Computed values of band gap and mean nearest-neighbour distance for crystals with the zinc-blende structure

My calculations with SCAN in VASP gave the band gap and mean nearest-neighbour distance of the 13 crystals with the zinc-blende structure shown in the table. The mean atomic mass in the table is not a result of my calculations. It follows directly from the formula of each crystal.

```
crystal  band gap (eV)  mean nearest-neighbour distance (Å)  mean atomic mass (u)
MnN               0.30                                 1.83                  34.5
TiC               0.67                                 2.04                  29.9
SnO               0.00                                 2.35                  67.4
BAs               1.41                                 2.07                  42.9
MnTe              0.48                                 2.74                  91.3
HgTe              0.00                                 2.81                 164.1
TiGe              0.38                                 2.52                  60.2
InBi              0.00                                 2.91                 161.9
CdO               0.00                                 2.20                  64.2
ZnS               2.71                                 2.33                  48.7
MgSe              3.34                                 2.57                  51.6
NiN               0.00                                 1.85                  36.4
ZnO               1.06                                 1.97                  40.7
```

As far as I can see, the mean nearest-neighbour distance tends to be larger where the mean atomic mass is higher, with some exceptions. An example that breaks the pattern is SnO compared with MgSe. Its mean atomic mass (67.4 u) is higher than that of MgSe (51.6 u), and still its mean nearest-neighbour distance (2.35 Å) is smaller than the 2.57 Å of MgSe. At the top of the range for mean nearest-neighbour distance is InBi with 2.91 Å, and at the bottom is MnN with 1.83 Å.